Calculated surface energy, minimum direct gap, ionisation energy and electron affinity for films with (11-20) faces that contain arsenic

Here is a table of 15 films with (11-20) faces that contain arsenic with their surface energy, minimum direct gap, ionisation energy and electron affinity, all calculated with PBE in Quantum ESPRESSO.

| crystal | crystal structure | film | surface energy (J/m²) | minimum direct gap (eV) | ionisation energy (eV) | electron affinity (eV) |
|---|---|---|---|---|---|---|
| K4BeAsP(11-20) | R3m | 5.7 Å | 0.23 | 0.52 | 1.993 | 1.471 |
| AlGaAsN(11-20) | R3m | 5.3 Å | 0.36 | 0.57 | 4.804 | 4.232 |
| Ga2In3Sb2As3(11-20) | R3m | 8.8 Å | 0.37 | 0.77 | 4.784 | 4.012 |
| In5Sb2As2P(11-20) | R3m | 8.9 Å | 0.36 | 0.78 | 4.807 | 4.031 |
| Ga2In3As4P(11-20) | R3m | 6.3 Å | 0.51 | 0.79 | 5.004 | 4.477 |
| In5As4P(11-20) | R3m | 6.5 Å | 0.50 | 0.88 | 4.965 | 4.375 |
| GaInAs2(11-20) | R3m | 8.4 Å | 0.44 | 0.92 | 4.940 | 4.017 |
| In2SbAs(11-20) | P3m1 | 6.8 Å | 0.34 | 1.05 | 4.976 | 4.199 |
| AlGaInAs3(11-20) | P3m1 | 8.3 Å | 0.51 | 1.19 | 5.095 | 3.902 |
| AlGa3Sb2As2(11-20) | P3m1 | 8.4 Å | 0.39 | 1.25 | 4.967 | 3.910 |
| Li3As(11-20) | P6/mmm | 4.5 Å | 0.42 | 1.30 | 3.401 | 2.315 |
| Al4InAs2P3(11-20) | R3m | 8.0 Å | 0.71 | 1.56 | 5.510 | 4.170 |
| GaIn2As3(11-20) | P3m1 | 4.3 Å | 0.35 | 1.64 | 5.158 | 3.658 |
| Al5As4P(11-20) | R3m | 4.0 Å | 0.58 | 2.15 | 5.697 | 3.708 |
| CdHgAsI(11-20) | R3m | 4.6 Å | 0.09 | 2.15 | 5.539 | 3.570 |

In most cases, a crystal whose ionisation energy is higher also has a minimum direct gap that is larger. The trend does not hold everywhere. Ga2In3As4P(11-20) has a higher ionisation energy than Li3As(11-20) (5.004 eV vs. 3.401 eV), and still its minimum direct gap (0.79 eV) is smaller than that of Li3As(11-20) (1.30 eV).